## Computed values: mean nearest-neighbour distance and bulk modulus of crystals of space group Pm-3m that contain sulfur

Each row is one of 10 crystals of space group Pm-3m that contain sulfur. The mean nearest-neighbour distance and bulk modulus come from calculations with r2SCAN. The program was VASP.

```
crystal  mean nearest-neighbour distance (Å)  bulk modulus (GPa)
K8SeS3                                 3.228                19.7
Sn4Te3S                                3.126                46.5
Pb4TeS3                                3.065                54.2
SrPb3S4                                2.995                56.8
Sn4TeS3                                2.986                55.7
K3SF                                   2.717                28.1
Sc3MnS4                                2.603               100.9
Pt4Se3S                                2.599               149.6
S                                      2.568                91.7
Pt4SeS3                                2.541               160.6
```

Crystals with a higher bulk modulus tend to have a smaller mean nearest-neighbour distance. The rule is not strict. Pb4TeS3 is an exception. Its bulk modulus is higher than that of K3SF (54.2 GPa against 28.1 GPa). Yet its mean nearest-neighbour distance is larger: 3.065 Å against 2.717 Å.